Computed maximum shift of a host atom, outward shift of the neighbours and gap between filled and empty levels of tin vacancies

Below are the maximum shift of a host atom, outward shift of the neighbours and gap between filled and empty levels of 9 tin vacancies, all calculated with PBE+D3(BJ) using GPAW 26.7.0.

```json
[
  {"crystal": "ZnSnSe2", "crystal structure": "R3m", "defect": "Sn vacancy, cell of 27 atoms", "max. shift of a host atom (Å)": 0.210, "mean outward shift of neighbours (Å)": 0.0, "gap between filled and empty levels (eV)": 0.0},
  {"crystal": "Sn2SeS3", "crystal structure": "P3m1", "defect": "Sn vacancy (next to 6 S), −1% biaxial strain in the (0001) plane, cell of 23 atoms", "max. shift of a host atom (Å)": 1.017, "mean outward shift of neighbours (Å)": 0.0, "gap between filled and empty levels (eV)": 0.8},
  {"crystal": "HfSnS4", "crystal structure": "P3m1", "defect": "Sn vacancy, cell of 23 atoms", "max. shift of a host atom (Å)": 1.036, "mean outward shift of neighbours (Å)": 0.0, "gap between filled and empty levels (eV)": 0.7},
  {"crystal": "SnS2", "crystal structure": "CdI2 type", "defect": "Sn vacancy, −2.4% biaxial strain in the (0001) plane, cell of 26 atoms", "max. shift of a host atom (Å)": 0.770, "mean outward shift of neighbours (Å)": 0.0, "gap between filled and empty levels (eV)": 0.3},
  {"crystal": "SnSe2", "crystal structure": "CdI2 type", "defect": "Sn vacancy, cell of 26 atoms", "max. shift of a host atom (Å)": 0.957, "mean outward shift of neighbours (Å)": -0.1, "gap between filled and empty levels (eV)": 0.1},
  {"crystal": "TiSnS4", "crystal structure": "P-3m1", "defect": "Sn vacancy, cell of 23 atoms", "max. shift of a host atom (Å)": 1.747, "mean outward shift of neighbours (Å)": -0.3, "gap between filled and empty levels (eV)": 0.3},
  {"crystal": "TiSn3Se8", "crystal structure": "P-3m1", "defect": "Sn vacancy (site 2 of 2), cell of 35 atoms", "max. shift of a host atom (Å)": 0.784, "mean outward shift of neighbours (Å)": -0.3, "gap between filled and empty levels (eV)": 0.0},
  {"crystal": "Sn4Se7S", "crystal structure": "Pm", "defect": "Sn vacancy (site 1 of 4), cell of 23 atoms", "max. shift of a host atom (Å)": 2.212, "mean outward shift of neighbours (Å)": -0.4, "gap between filled and empty levels (eV)": 0.2},
  {"crystal": "GeSn2Se6", "crystal structure": "C2/m", "defect": "Sn vacancy, cell of 26 atoms", "max. shift of a host atom (Å)": 2.267, "mean outward shift of neighbours (Å)": -0.4, "gap between filled and empty levels (eV)": 0.1}
]
```

Of the crystals in the table, the Sn vacancy in GeSn2Se6 has the largest maximum shift of a host atom, at 2.267 Å, and the Sn vacancy in ZnSnSe2 has the smallest maximum shift of a host atom, at 0.210 Å. The outward shift of the neighbours and the maximum shift of a host atom tend to move in opposite directions in this set. The tendency does not hold for the Sn vacancy in HfSnS4 and the Sn vacancy in TiSn3Se8. With 0.0 Å against -0.3 Å, the Sn vacancy in HfSnS4 has the larger outward shift of the neighbours, but its maximum shift of a host atom, 1.036 Å, is larger than that of the Sn vacancy in TiSn3Se8, 0.784 Å.